### Density of states near the Fermi level, work function and mean nearest-neighbour distance of films that contain niobium

Here 10 films that contain niobium appear with their density of states near the Fermi level, work function and mean nearest-neighbour distance, each computed with r2SCAN using the unnamed plane-wave code.

```
crystal,crystal structure,film,DOS within 0.2 eV of the Fermi level (states/eV per atom),work function (eV),mean nearest-neighbour distance (Å)
NbPt8(001),I4/mmm,3.9 Å,0.9,5.595,2.63
TiNbMo2(010),Imm2,8.9 Å,1.0,4.468,2.63
NbW8(100),I4/mmm,19.0 Å,0.6,4.358,2.69
NbWO2(110),–,"8 Å, W at the surface",0.4,4.296,2.08
Nb2Al3Cu(10-10),P6_3/mmc,8.8 Å,0.6,4.218,2.59
Nb2Al3Ni(10-10),P6_3/mmc,13.3 Å,0.5,4.091,2.57
TiNbC2(110),P4/mmm,8.8 Å,0.2,3.797,2.13
ScNbB2(100),Pmn2_1,4.7 Å,0.5,3.471,2.05
ZrHfNbN3(11-20),P3m1,4.8 Å,0.5,3.468,2.15
Ta4NbC4(001),I4/m,4.4 Å,0.5,3.418,2.15
```

Of all entries, TiNbMo2(010) reaches the highest density of states near the Fermi level (1.0 states/eV per atom), while TiNbC2(110) stays at the lowest (0.2 states/eV per atom). A higher density of states near the Fermi level tends to go with a larger mean nearest-neighbour distance. ScNbB2(100) breaks the pattern relative to TiNbC2(110). Its density of states near the Fermi level is higher (0.5 states/eV per atom against 0.2 states/eV per atom), and still its mean nearest-neighbour distance is smaller (2.05 Å against 2.13 Å).